# Table of distance to the site's neighbours and density of states near the Fermi level for point defects in crystals that contain gallium

For 10 point defects in crystals that contain gallium, the table gives the distance to the site's neighbours and density of states near the Fermi level as we calculate them with PBEsol, using VASP 6.6.1.

| crystal | crystal structure | defect | mean distance to neighbours (Å) | DOS within 0.4 eV of the Fermi level (states/eV per atom) |
|---|---|---|---|---|
| Ga4As3N | P-43m | Ge-doped, cell of 32 atoms | 2.441 | 0.17 |
| Ga2SbAs | P3m1 | 11.1% S | 2.515 | 0.16 |
| SrAl2Ga2 | C2/m | 25% La | 3.410 | 0.31 |
| Ga2In2Sb3P | R3m | 16.7% S | 2.494 | 0.13 |
| GaBSb2 | P3m1 | 25% Pb | 3.000 | 0.23 |
| AlGaAsN | P3m1 | 11.1% S | 2.350 | 0.11 |
| GaInSbP | P3m1 | Cd-doped, cell of 36 atoms | 2.659 | 0.19 |
| Be4GaRe | F-43m | Cd-doped, cell of 24 atoms | 2.650 | 0.47 |
| Ga4BiAs3 | Pmm2 | 8.33% Si | 2.397 | 0.10 |
| Ga2Cu | P4/mmm | 25% Pt, −0.75% biaxial strain in the (001) plane | 2.676 | 0.26 |

- Ga4BiAs3 with 8.33% Si gives the lowest density of states near the Fermi level we find in this table, 0.10 states/eV per atom, while Cd-doped Be4GaRe gives the highest density of states near the Fermi level, 0.47 states/eV per atom.
- Sorting the rows by density of states near the Fermi level shows that the distance to the site's neighbours mostly grows along with it, so a higher density of states near the Fermi level tends to mean a larger distance to the site's neighbours.
- Cd-doped Be4GaRe and GaBSb2 with 25% Pb go against this tendency: Cd-doped Be4GaRe has the higher density of states near the Fermi level (0.47 states/eV per atom against 0.23 states/eV per atom), yet its distance to the site's neighbours is smaller, 2.650 Å against 3.000 Å.
- The 4 crystals that contain arsenic have a mean density of states near the Fermi level of 0.14 states/eV per atom, the others one of 0.27 states/eV per atom.